**Calculated density, maximum zone-centre phonon frequency without LO shift and lattice parameter a for crystals of the CsCl type**

The table below lists the density, maximum zone-centre phonon frequency without LO shift and lattice parameter a of 8 crystals of the CsCl type, all calculated with PET-OMat-S in UPET 0.3.1.

```
crystal  density (g/cm³)  max. phonon at Γ, no LO shift (cm⁻¹)   a (Å)
LuHg              12.868                                 76.49  3.6459
BaIn               5.335                                 82.64  4.2814
ThBi              11.937                                 94.56  3.9440
ThSb              10.191                                111.90  3.8630
ThAs              10.410                                131.19  3.6585
ThP                9.748                                187.71  3.5516
TaMo              13.647                                220.72  3.2298
TiBe               3.747                                474.10  2.9320
```

- Of all the crystals listed, TiBe has the highest maximum zone-centre phonon frequency without LO shift and LuHg the lowest maximum zone-centre phonon frequency without LO shift: 474.10 cm⁻¹ and 76.49 cm⁻¹, respectively.
- Broadly, the crystals with a larger lattice parameter a are the ones with a lower maximum zone-centre phonon frequency without LO shift, though there are exceptions.
- One exception is ThBi compared with LuHg: the lattice parameter a of ThBi is larger (3.9440 Å against 3.6459 Å), but its maximum zone-centre phonon frequency without LO shift is higher, at 94.56 cm⁻¹ against 76.49 cm⁻¹.